### Crystals that contain tin compared by mean nearest-neighbour distance and effective electron mass

Here 8 crystals that contain tin appear with their mean nearest-neighbour distance and effective electron mass, each computed with PBE using VASP.

```
crystal                    mean nearest-neighbour distance (Å)  electron mass (mₑ)
Zn5SnS6 (P3m1)                                          2.3862                 0.9
Si2SnO6 (C222)                                          1.6612                 0.6
Rb2SnCl6 (P4/mnc)                                       2.7213                 0.6
K4Si9Sn3P12 (Pm)                                        2.4608                 0.5
Mg4HfSnO8 (P2/m)                                        2.0492                 0.4
BaSrCaMgSn2O8 (P3m1)                                    2.0745                 0.4
MgCd2SnSe4 (Pmm2)                                       2.6564                 0.3
SrSnO3 (cubic perovskite)                               2.2263                 0.2
```

Across these crystals, the mean nearest-neighbour distance does not follow the effective electron mass in any clear way.